Films that contain selenium and their computed minimum direct gap and mean nearest-neighbour distance

Below are minimum direct gap and mean nearest-neighbour distance of 11 films that contain selenium. They come from r2SCAN calculations run in the unnamed code.

```json
[
  {"crystal": "Ag3PSe4(100)", "crystal structure": "Pmn2_1", "film": "11.8 Å", "minimum direct gap (eV)": 1.4, "mean nearest-neighbour distance (Å)": 2.36},
  {"crystal": "CdHg2Se2S(100)", "crystal structure": "Cmc2_1", "film": "6.4 Å", "minimum direct gap (eV)": 1.8, "mean nearest-neighbour distance (Å)": 2.57},
  {"crystal": "ZnSe(11-20)", "crystal structure": "R3m", "film": "4.0 Å", "minimum direct gap (eV)": 3.1, "mean nearest-neighbour distance (Å)": 2.37},
  {"crystal": "Pb3Se2S(010)", "crystal structure": "Immm", "film": "6.0 Å", "minimum direct gap (eV)": 1.8, "mean nearest-neighbour distance (Å)": 2.75},
  {"crystal": "FeAsSe(010)", "crystal structure": "P2_1/c", "film": "5.8 Å", "minimum direct gap (eV)": 0.4, "mean nearest-neighbour distance (Å)": 2.29},
  {"crystal": "ZnHgSe2(100)", "crystal structure": "Pna2_1", "film": "3.6 Å", "minimum direct gap (eV)": 1.7, "mean nearest-neighbour distance (Å)": 2.44},
  {"crystal": "ZnCdSe2(11-20)", "crystal structure": "R3m", "film": "4.1 Å", "minimum direct gap (eV)": 2.5, "mean nearest-neighbour distance (Å)": 2.43},
  {"crystal": "Cd5SeS4(11-20)", "crystal structure": "R3m", "film": "8.3 Å", "minimum direct gap (eV)": 2.0, "mean nearest-neighbour distance (Å)": 2.50},
  {"crystal": "Zn4HgTe2Se3(11-20)", "crystal structure": "R3m", "film": "8.3 Å", "minimum direct gap (eV)": 1.8, "mean nearest-neighbour distance (Å)": 2.49},
  {"crystal": "Ga10Hg5Se6S4(010)", "crystal structure": "–", "film": "9 Å, S at the surface", "minimum direct gap (eV)": 1.2, "mean nearest-neighbour distance (Å)": 2.51},
  {"crystal": "AlAgSe2(110)", "crystal structure": "I-42d", "film": "10.7 Å", "minimum direct gap (eV)": 2.2, "mean nearest-neighbour distance (Å)": 2.42}
]
```

The largest minimum direct gap belongs to ZnSe(11-20). The smallest belongs to FeAsSe(010). In these data, the minimum direct gap does not follow the mean nearest-neighbour distance in any clear way. With a mean nearest-neighbour distance of 2.36 Å, Ag3PSe4(100) nearly matches ZnSe(11-20) at 2.37 Å. The minimum direct gap is 1.4 eV for Ag3PSe4(100) but 3.1 eV for ZnSe(11-20). For the 4 crystals that contain zinc, the mean minimum direct gap is 2.3 eV. For the rest it is 1.5 eV.